Band gaps across a set of crystals that contain oxygen

We calculated the band gaps of 10 crystals that contain oxygen with WC, using SIESTA. The results are shown in the table below. Before these calculations, the crystal structures had been relaxed with PBE. Unlike the other columns, the mean atomic mass needs no calculation of this kind. We can work it out from the formula alone.

```
crystal    structure  band gap (eV)  mean atomic mass (u)
Ba2ZrNbO6     P4/mmm            0.0                 55.48
ReMoO5            Cc            0.0                 51.74
ZrGeO4        I4_1/a            3.6                 37.98
GaInO3           R3c            1.3                 46.51
Ba2VInO6      P4/mmm            0.0                 53.64
Zr2N2O        P2_1/m            1.0                 45.29
LaAlO3        I4/mcm            3.5                 42.78
ZrTiSi2O8      I-4m2            2.4                 26.94
MgZn2CdO4       Amm2            0.7                 41.43
MgZn2HgO4       P3m1            0.0                 52.46
```

There is a tendency in the table: where the band gap is larger, the mean atomic mass is usually lower. It is a tendency, not a strict law, so some crystals may not follow it. One exception is given by GaInO3 and MgZn2CdO4, with values of band gap of 1.3 eV and 0.7 eV and values of mean atomic mass of 46.51 u and 41.43 u. Here the crystal with the larger band gap, GaInO3, has the higher mean atomic mass. It is worth keeping in mind that these calculations do not show whether every crystal here can be made. Some are known only on paper.